VASP 6.6.1 calculations at the PBEsol level provide the volume per atom and formation energy listed here for 10 crystals of space group Cm. The mean atomic mass is not a calculated result but follows from the formula.

| crystal | volume per atom (Å³) | mean atomic mass (u) | formation energy (eV/atom) |
|---|---|---|---|
| TiRuCN | 9.651 | 43.7 | −0.458 |
| ZrHfMo2N4 | 10.595 | 64.7 | −1.237 |
| Ta2NbAsO10 | 12.702 | 49.3 | −2.400 |
| VW2MoO10 | 12.787 | 48.2 | −2.173 |
| ZrNb3C2 | 14.388 | 65.7 | −0.557 |
| Ta3V3AsP5 | 14.523 | 77.1 | −0.878 |
| Al2GaBP4 | 17.954 | 32.3 | −0.314 |
| LiSbSe2 | 23.052 | 71.7 | −0.633 |
| HfTa2PbSe8 | 27.983 | 114.9 | −0.597 |
| Hg5PbSe3S3 | 28.203 | 128.6 | −0.191 |

With 28.203 Å³, Hg5PbSe3S3 has the largest volume per atom listed, while TiRuCN has the smallest at 9.651 Å³. Crystals with a larger volume per atom mostly have a higher mean atomic mass as well. One exception is Al2GaBP4: its volume per atom is larger than that of ZrHfMo2N4 (17.954 Å³ against 10.595 Å³), yet its mean atomic mass is lower (32.3 u against 64.7 u). Averaged over the 3 crystals that contain selenium, the volume per atom is 26.413 Å³. For the rest it is 13.229 Å³.